For this report I calculated the degree of spin polarisation near the Fermi level and density of states near the Fermi level of 7 crystals of space group Cmmm with PBE, using Quantum ESPRESSO 7.5, and the results are collected in the table. For the geometry of each crystal I used structures relaxed earlier with PBEsol. Unlike the other columns, the mean atomic mass comes from the formula and not from the calculations.

```
crystal  degree of spin polarisation (%)  mean atomic mass (u)  DOS within 0.2 eV of the Fermi level (states/eV per atom)
CoPd                                74.6                    83                                                       0.96
FeCo                                63.3                    57                                                       0.83
NbFe                                 5.9                    74                                                       0.79
VPF                                 61.6                    34                                                       0.55
NbCrSe4                             33.9                    77                                                       0.51
NbCrS4                              32.0                    46                                                       0.47
NbCrO4                              88.2                    35                                                       0.18
```

- As far as this table shows, the degree of spin polarisation near the Fermi level does not follow the mean atomic mass in any obvious way.
- I split the table into the 4 crystals that contain niobium and the rest. The first group has a mean degree of spin polarisation near the Fermi level of 40.0 %, the second one of 66.5 %.
- For NbCrO4 88.2 %, NbCrS4 32.0 %, NbCrSe4 33.9 %, where only one element changes down a group, I found that the degree of spin polarisation near the Fermi level neither increases nor decreases throughout.
- Of all the crystals in the table, NbCrO4 has the highest degree of spin polarisation near the Fermi level (88.2 %) and NbFe the lowest (5.9 %).